For this numerical experiment the defect formation energy and density of states near the Fermi level of 13 copper vacancies were calculated with PBE, using VASP 6.6.1, and the results are collected in the following table.

```
crystal	crystal structure	defect	defect formation energy (eV)	DOS within 0.4 eV of the Fermi level (states/eV per atom)
ZrCuSiAs	P4/nmm	Cu vacancy, cell of 31 atoms	0.01	0.20
Al5Cu4Ag	C2/m	Cu vacancy (11-fold site), cell of 29 atoms	0.86	0.23
Cd5Cu2	P6_3/mmc	Cu vacancy (12-fold site), cell of 27 atoms	0.33	0.28
AlCu3	Fm-3m	Cu vacancy (next to 4 Al and 4 Cu), cell of 31 atoms	0.42	0.29
CuAu6	R-3m	Cu vacancy, cell of 27 atoms	0.63	0.31
Cu4SbAs	P4mm	Cu vacancy (next to 1 As, 4 Cu and 4 Sb), cell of 23 atoms	-0.01	0.34
CuAuSn2	R3	Cu vacancy (site 2 of 3), cell of 23 atoms	0.34	0.39
NiCu5Sn2	Pmm2	Cu vacancy (site 2 of 3), cell of 31 atoms	0.46	0.39
CaCu5	P6/mmm	Cu vacancy (8-fold site), cell of 35 atoms	1.02	0.39
Al4CuRu	R-3m	Cu vacancy, cell of 23 atoms	1.10	0.40
Al4CuRh	I422	Cu vacancy, cell of 23 atoms	1.09	0.44
In2CuO4	spinel	Cu vacancy, cell of 27 atoms	2.92	0.57
TiCu	P4/nmm	Cu vacancy, cell of 31 atoms	1.01	0.65
```

On the whole, the density of states near the Fermi level is higher where the defect formation energy is higher, even if not every pair of crystals follows this pattern. Not all crystals follow the trend, as the Cu vacancy in Al5Cu4Ag and the Cu vacancy in Cu4SbAs show. The defect formation energy is higher for the Cu vacancy in Al5Cu4Ag (0.86 eV versus −0.01 eV), but the density of states near the Fermi level of the Cu vacancy in Al5Cu4Ag, 0.23 states/eV per atom, is lower than that of the Cu vacancy in Cu4SbAs, 0.34 states/eV per atom. A second departure from this tendency appears for the Cu vacancy in CuAu6 and the Cu vacancy in CuAuSn2: although the Cu vacancy in CuAu6 has the higher defect formation energy (0.63 eV against 0.34 eV), its density of states near the Fermi level of 0.31 states/eV per atom is lower than the 0.39 states/eV per atom found for the Cu vacancy in CuAuSn2. The density of states near the Fermi level of the Cu vacancy in TiCu, 0.65 states/eV per atom, is the highest in the set, whereas that of the Cu vacancy in ZrCuSiAs, 0.20 states/eV per atom, is the lowest. Energies of the defects are given for neutral defects and for exchange of atoms with the pure elements.